Table of mean nearest-neighbour distance, ionisation energy and electron affinity for films that contain fluorine

For 8 films that contain fluorine, the table lists mean nearest-neighbour distance, ionisation energy and electron affinity as calculated at the PBEsol+D3(BJ) level in SIESTA.

```
crystal	crystal structure	film	mean nearest-neighbour distance (Å)	ionisation energy (eV)	electron affinity (eV)
ZnHgF4(100)	Cmmm	7.0 Å	2.09	8.2	6.04
RbAgF2(001)	–	11 Å, Ag at the surface	2.48	6.3	4.46
KSbF6(001)	Fm-3m	4.5 Å	2.01	9.1	4.23
LaAgF4(11-20)	R-3m	4.1 Å	2.21	6.7	2.95
LuOF(0001)	R-3m	12.4 Å	2.25	6.5	1.85
LaOF(0001)	R-3m	13.4 Å	2.43	5.6	1.54
RbLaF4(11-20)	R-3m	6.2 Å	2.38	6.7	0.69
SrF2(111)	fluorite	13.3 Å	2.47	7.4	0.58
```

As a rule, a larger mean nearest-neighbour distance goes with a lower ionisation energy here, with some exceptions. The tendency does not hold for SrF2(111) and LuOF(0001). Although SrF2(111) has the larger mean nearest-neighbour distance, 2.47 Å compared with 2.25 Å, its ionisation energy of 7.4 eV is higher than the 6.5 eV of LuOF(0001). The mean nearest-neighbour distance ranges from 2.01 Å for KSbF6(001) to 2.48 Å for RbAgF2(001).